Calculations with r2SCAN, carried out in the unnamed plane-wave code, gave the maximum zone-centre phonon frequency without LO shift, mean nearest-neighbour distance, formation energy and density of 11 crystals that contain carbon shown in the table.

```
crystal  structure  max. phonon at Γ, no LO shift (cm⁻¹)  mean nearest-neighbour distance (Å)  formation energy (eV/atom)  density (g/cm³)
CuCSN       P6_3mc                                2207.0                               1.4687                      0.0972            2.977
Ge2BC2      I4/mmm                                1570.6                               1.6476                      0.9516            4.879
SiCN2       Pmn2_1                                1188.4                               1.5368                     -0.0684            3.165
TiSiC2      P6_3mc                                 816.0                               1.9154                     -0.2565            3.554
Si2GeC        P3m1                                 720.3                               2.0540                      0.3219            3.841
Nb3VC2        P3m1                                 631.1                               2.1474                     -0.5676            7.339
HfMoC         P3m1                                 619.5                               2.1843                     -0.5074           11.258
TaNbC2      P4/mmm                                 607.7                               2.2357                     -0.7152           11.065
NbAlC2       P-6m2                                 597.8                               2.1812                      0.0345            5.562
Si5Sn2C       Cmm2                                 555.8                               2.2144                      0.3532            3.967
In4C3         R-3m                                 542.7                               2.2338                      0.8403            6.928
```

The highest maximum zone-centre phonon frequency without LO shift in the set belonged to CuCSN, at 2207.0 cm⁻¹, while In4C3 had the lowest maximum zone-centre phonon frequency without LO shift, at 542.7 cm⁻¹. A tendency was seen for the maximum zone-centre phonon frequency without LO shift to be lower in crystals with a larger mean nearest-neighbour distance. The trend was broken by TaNbC2 and Si5Sn2C: although the mean nearest-neighbour distance was larger for TaNbC2 (2.2357 Å) than for Si5Sn2C (2.2144 Å), the maximum zone-centre phonon frequency without LO shift of TaNbC2 was higher, at 607.7 cm⁻¹ against 555.8 cm⁻¹.